Using VASP with r2SCAN, we calculated the band gaps of 9 crystals that contain chlorine. Here are the numbers. Before these calculations, all structures were relaxed with PBE. The mean atomic mass in the table comes straight from the formula, not from the calculations.

```
crystal     structure  mean atomic mass (u)  band gap (eV)
CsSnI2Cl       P4/mmm                 108.2            0.6
Cs2CdPbCl6     P4/mmm                  79.8            2.5
CaCdAsCl        P-6m2                  65.7            0.3
KSnAsCl2        P-6m2                  60.7            0.0
Ba2CaCl6       I4/mmm                  58.6            5.3
Na3Ag2Cl5        C2/m                  46.2            3.0
K2WCl2F4       P4/mmm                  45.4            0.0
Ca6AsPCl6      P4/mmm                  39.9            2.2
Sc2PCl3        P4/mmm                  37.9            0.0
```

Comparing the mean atomic mass with the band gap across the table shows no clear pattern.